Density of states near the Fermi level, volume per atom and formation energy of crystals that contain gold

The table below gives the calculated density of states near the Fermi level, volume per atom and formation energy of 18 crystals that contain gold, obtained with PBEsol in SIESTA 5.4.2.

```
crystal,structure,DOS within 0.2 eV of the Fermi level (states/eV per atom),volume per atom (Å³),formation energy (eV/atom)
LuAuSn,half-Heusler,0.1,23.539,-0.7972
Li2AuBi,F-43m,0.1,18.972,-0.4352
InAuO2,P6_3/mmc,0.2,14.849,-0.9968
Ag2Au,CdI2 type,0.3,16.978,-0.0272
Mg2CdAu,Heusler,0.3,18.634,-0.3798
Li4AlAu2Pb,R3m,0.3,16.430,-0.4555
Li4InAu2Sn,R3m,0.3,16.920,-0.5128
Cu2AuSn,P4/mmm,0.3,15.637,0.0163
HfInAu2,Heusler,0.3,18.620,-0.4286
Li3Au,Fm-3m,0.3,14.854,-0.3580
InAgAuSn,P3m1,0.3,22.424,-0.0746
CoAuSn8,C222,0.4,23.589,-0.0774
In4Au,I4_1/a,0.4,24.286,-0.0980
TlAuGe,P6_3mc,0.4,22.126,0.1475
MnZn2Au,P4/mmm,0.4,13.931,-0.1050
In8CdAu,C222,0.4,25.372,-0.0109
AuRhPb4,I422,0.5,23.551,-0.0255
AuPt7,Fm-3m,1.5,15.293,0.0324
```

The volume per atom ranges from 13.931 Å³ for MnZn2Au to 25.372 Å³ for In8CdAu. The formation energy and the volume per atom do not appear to be related here in any clear way.